# Surface energy and ionisation energy of films that contain lanthanum

The table below holds the surface energy and ionisation energy for 16 films that contain lanthanum. All values are computed with PBEsol in VASP.

\begin{tabular}{lrrrr}
\hline
crystal & crystal structure & film & surface energy (J/m²) & ionisation energy (eV) \\
\hline
La2FeS2O2(010) & C2/m & 7.8 Å & 0.9 & 2.8 \\
LaAlH6(11-20) & R-3m & 9.7 Å & 0.6 & 5.2 \\
LaSeF(11-20) & P6\_3/mmc & 6.3 Å & 0.9 & 4.6 \\
LaYSc2O6(010) & Cm & 3.5 Å & 1.1 & 5.2 \\
La2SeO2(11-20) & P-3m1 & 4.0 Å & 0.8 & 4.5 \\
LaYV2O8(100) & I-4m2 & 7.3 Å & 0.5 & 7.2 \\
LaLuY2O6(11-20) & P3m1 & 5.5 Å & 1.4 & 4.1 \\
Ba2LaNbO6(010) & C2/m & 12.1 Å & 1.0 & 5.0 \\
LaYO3(010) & P2\_1/m & 3.8 Å & 1.0 & 4.7 \\
Ba2LaTaO6(010) & C2/m & 6.0 Å & 1.0 & 4.6 \\
LaAlO3(11-20) & R-3c & 5.4 Å & 1.3 & 5.9 \\
La2YCu3O6(110) & C2/m & 3.6 Å & 0.8 & 4.0 \\
La2SO2(10-11) & P-3m1 & 12.4 Å & 0.6 & 4.9 \\
LaNbO4(010) & C2/c & 11.4 Å & 1.0 & 6.9 \\
La2CdSnO6(001) & P2\_1/c & 9.0 Å & 0.9 & 5.6 \\
LaZnPO(101) & P4/nmm & 7.3 Å & 0.9 & 2.9 \\
\hline
\end{tabular}

In this table I see no clear relation between the ionisation energy and the surface energy. In this table LaYV2O8(100) reaches the highest ionisation energy, 7.2 eV, while La2FeS2O2(010) has the lowest ionisation energy, 2.8 eV.